**Values of minimum direct gaps obtained for crystals of three elements**

The following table contains the minimum direct gaps of 11 crystals of three elements. These values were obtained by calculation with B1WC, run in VASP 6.6.1. The structures used here had previously been relaxed with HSE06. The mean atomic mass was determined from the chemical formula and not from the calculations.

| crystal | structure | mean atomic mass (u) | minimum direct gap (eV) |
|---|---|---|---|
| VAg3Te4 | P-43m | 110.62 | 1.585 |
| CdPbO3 | R-3 | 73.52 | 1.090 |
| ZrSiSe4 | I4_1/amd | 72.53 | 1.923 |
| CuInS2 | R-3m | 60.62 | 2.262 |
| AlAgS2 | P3m1 | 49.74 | 2.897 |
| ScCuS2 | R-3m | 43.16 | 3.122 |
| CdSiO3 | R-3 | 37.70 | 4.047 |
| ZrSiO4 | I4_1/amd | 30.55 | 6.577 |
| GaBN2 | P-4m2 | 27.14 | 4.824 |
| Si6GeC5 | P31m | 25.10 | 2.358 |
| TiSiO4 | P2_1 | 23.32 | 5.253 |

A smaller minimum direct gap was usually found in the crystals whose mean atomic mass was higher. One exception was CdSiO3, whose mean atomic mass of 37.70 u was higher than the 25.10 u of Si6GeC5, while its minimum direct gap, 4.047 eV, was larger than that of Si6GeC5, 2.358 eV. Averaged over the 4 crystals that contain oxygen, the minimum direct gap was 4.242 eV, and over the remaining ones 2.710 eV. The largest minimum direct gap in the table was that of ZrSiO4 (6.577 eV), and the smallest was that of CdPbO3 (1.090 eV).